Results for crystals that contain cadmium: band gap and effective hole mass

For 9 crystals that contain cadmium, band gap and effective hole mass were calculated with PBEsol+D3 in GPAW and are given in the table. The crystal structures had been relaxed with PBEsol beforehand. Mean atomic masses were taken from the formulas and were not a result of the calculations.

| crystal | structure | mean atomic mass (u) | band gap (eV) | hole mass (mₑ) |
|---|---|---|---|---|
| CdF2 | P6_222 | 50.1 | 3.75 | 2.24 |
| CdSe4S | Pmn2_1 | 76.7 | 0.66 | 0.54 |
| CdZnS2 | P3m1 | 60.5 | 1.27 | 0.42 |
| Zn3CdSeS3 | Pm | 60.5 | 1.50 | 0.35 |
| Zn3Cd3SeS5 | P3m1 | 64.4 | 1.12 | 0.34 |
| Mg3ZnCd2Te6 | P31m | 94.1 | 1.31 | 0.28 |
| Mg3Zn2CdTe6 | P31m | 90.1 | 1.31 | 0.28 |
| Zn2CdHgS4 | Pm | 71.5 | 0.79 | 0.26 |
| Zn2CdHgSe2S2 | Pm | 83.2 | 0.39 | 0.14 |

The largest effective hole mass was found for CdF2, at 2.24 mₑ. The smallest effective hole mass was that of Zn2CdHgSe2S2, at 0.14 mₑ. A tendency showed between mean atomic mass and effective hole mass: as one rose, the other mostly fell. The comparison of CdSe4S with Zn3CdSeS3 ran the other way. With 76.7 u against 60.5 u, CdSe4S had the higher mean atomic mass, yet its effective hole mass of 0.54 mₑ was larger than the 0.35 mₑ of Zn3CdSeS3. Likewise, Mg3ZnCd2Te6 had a higher mean atomic mass than Zn2CdHgSe2S2 (94.1 u against 83.2 u), while the effective hole mass of Mg3ZnCd2Te6 (0.28 mₑ) was larger than that of Zn2CdHgSe2S2 (0.14 mₑ). The 6 crystals that contain sulfur had a mean effective hole mass of 0.34 mₑ, the others one of 0.93 mₑ.